# A table of energy above the bulk and ionisation energy for sheets that contain tellurium

What we had here were 10 sheets that contain tellurium, and for each of them we calculated the energy above the bulk and ionisation energy with LDA, using VASP 6.6.1.

| crystal | form | energy above the bulk (J/m²) | ionisation energy (eV) |
|---|---|---|---|
| SnSb2Te4 | 2 layers | 0.318 | 4.805 |
| Sb2Te3 | 3 layers | 0.334 | 4.834 |
| GeBi2Te4 | 2 layers | 0.296 | 4.929 |
| GeSb2Te4 | single layer | 0.337 | 5.010 |
| InTe | 3 layers | 0.167 | 5.019 |
| PbBi2Te4 | 2 layers | 0.305 | 5.151 |
| Bi2Te2S | 2 layers | 0.265 | 5.312 |
| GaTe | single layer | 0.162 | 5.519 |
| Bi2Te3 | single layer | 0.281 | 5.553 |
| In2TeSe | 2 layers | 0.167 | 5.596 |

We saw energy above the bulk run against ionisation energy in the main, so that a higher ionisation energy usually went with a lower energy above the bulk. One exception was Bi2Te3 against InTe. Bi2Te3 had the higher ionisation energy (5.553 eV against 5.019 eV), yet its energy above the bulk was higher, 0.281 J/m² against 0.167 J/m². For GeSb2Te4 and InTe the ionisation energy was practically the same (5.010 eV and 5.019 eV), while the energy above the bulk was not, with 0.337 J/m² for GeSb2Te4 and 0.167 J/m² for InTe.